## A look at formation energy and density in crystals that contain antimony

Each of the 12 crystals that contain antimony in this table comes with its formation energy and density, as calculated with PBE in the unnamed code.

```
crystal              formation energy (eV/atom)  density (g/cm³)
InFeCo4NiSb (R-3m)                       0.0790              9.2
Mn3Zn2Co6Sb (P-3m1)                     −0.0374              8.8
InNi2Sb (P2_1)                          −0.0101              8.5
Zn2Ni2SbAs (P4mm)                       −0.0981              8.0
ZnTlCuSb2 (Pmmm)                         0.1560              7.4
FeSb3 (Im-3)                            −0.0145              7.2
In5Sb3 (I4/mmm)                          0.0575              7.0
GaIn2BiSb2 (Cm)                         −0.0750              5.9
Ga4In3Sb4As3 (R3m)                      −0.1789              5.3
Ga3SbAs2 (Pm)                           −0.2631              5.2
In3SbP2 (I-4m2)                         −0.1418              4.9
Al2Ga2InSb5 (R3m)                       −0.1424              4.9
```

No crystal in the table exceeds the formation energy of ZnTlCuSb2, at 0.1560 eV/atom, and none falls below that of Ga3SbAs2, at −0.2631 eV/atom. A higher density mostly comes with a higher formation energy. Compare Mn3Zn2Co6Sb with ZnTlCuSb2. Mn3Zn2Co6Sb has a higher density, 8.8 g/cm³ against 7.4 g/cm³, and still its formation energy, at −0.0374 eV/atom, is lower than that of ZnTlCuSb2, at 0.1560 eV/atom. Split the table in two. The 3 crystals that contain arsenic average −0.1800 eV/atom in formation energy, the others −0.0143 eV/atom.